Calculated minimum direct gap, surface energy and ionisation energy of films with (110) faces

Using CP2K 2026.2 with PBE, we calculated the minimum direct gap, surface energy and ionisation energy of 18 films with (110) faces. The results are tabulated here.

\begin{tabular}{lrrrrr}
\hline
crystal & crystal structure & film & minimum direct gap (eV) & surface energy (J/m²) & ionisation energy (eV) \\
\hline
LiZnN(110) & half-Heusler & 7.0 Å & 0.50 & 0.866 & 2.89 \\
SiO2(110) & rutile & 12.0 Å & 3.77 & 1.124 & 8.10 \\
InSb(110) & zinc blende & 9.4 Å & 0.73 & 0.344 & 4.52 \\
SnO2(110) & I-42d & 8.3 Å & 1.37 & 0.289 & 8.09 \\
SrTe(110) & rock salt & 4.7 Å & 2.07 & 0.513 & 4.14 \\
BAs(110) & zinc blende & 16.9 Å & 1.63 & 1.464 & 4.98 \\
ZnTe(110) & zinc blende & 10.9 Å & 1.73 & 0.245 & 5.15 \\
TiO2(110) & C2/m & 7.2 Å & 2.92 & 0.538 & 7.31 \\
ZnO(110) & zinc blende & 4.9 Å & 1.53 & 0.920 & 5.94 \\
MgHf2IN3(110) & P4/mmm & 6.7 Å & 0.33 & 0.646 & 4.60 \\
Sb4Te3Se3(110) & C2/m & 7.0 Å & 0.84 & 0.168 & 5.04 \\
LiAgF2(110) & I-42d & 3.7 Å & 2.93 & 0.235 & 6.53 \\
YPbPSe(110) & P4/mmm & 5.9 Å & 0.91 & 0.369 & 3.59 \\
SiGeO4(110) & I4\_1md & 6.5 Å & 2.56 & 0.861 & 8.60 \\
SnSiO4(110) & C222\_1 & 15.8 Å & 2.67 & 0.588 & 8.47 \\
InN(110) & zinc blende & 8.9 Å & 0.48 & 1.283 & 5.21 \\
AlP(110) & zinc blende & 3.9 Å & 2.49 & 0.739 & 6.11 \\
KCl(110) & rock salt & 6.8 Å & 4.01 & 0.271 & 5.59 \\
\hline
\end{tabular}

Across the set, surface energy spans 0.168 J/m² (Sb4Te3Se3(110)) to 1.464 J/m² (BAs(110)). Within this table, surface energy gives little indication of minimum direct gap. LiZnN(110) and SiGeO4(110) have nearly equal surface energies (0.866 J/m² and 0.861 J/m²) but clearly different minimum direct gaps (0.50 eV and 2.56 eV).